### Numerical results for crystals that contain antimony: Debye temperature and elastic constant C44

Listed below are 9 crystals that contain antimony with their Debye temperature and elastic constant C44, calculated in MACE 0.3.16 at the MACE-MPA-0 level.

| crystal | structure | elastic Debye temperature (K) | C44 (GPa) |
|---|---|---|---|
| Cs5AuSb2 | R-3m | 101.07 | 3.00 |
| CdSnSb2 | I-42d | 147.74 | 15.66 |
| GaIn3Sb4 | R3m | 189.70 | 15.96 |
| AlIn2BSb4 | P-4m2 | 201.91 | 24.35 |
| Li2BiSbS4 | P4/mmm | 319.45 | 25.53 |
| Al4Sb3As | P-43m | 280.62 | 34.43 |
| ScPdSb | half-Heusler | 268.93 | 45.81 |
| La3Sb2S | P-3m1 | 236.21 | 46.96 |
| Y3ScNi4Sb4 | P-43m | 347.36 | 52.88 |

Of all entries, Y3ScNi4Sb4 has the highest Debye temperature (347.36 K) and Cs5AuSb2 the lowest Debye temperature (101.07 K). Ordering the crystals by elastic constant C44 shows that the Debye temperature is generally higher where the elastic constant C44 is higher. Compared with Li2BiSbS4, La3Sb2S has a higher elastic constant C44 (46.96 GPa against 25.53 GPa) but a Debye temperature that is lower (236.21 K against 319.45 K). This pair runs against the tendency.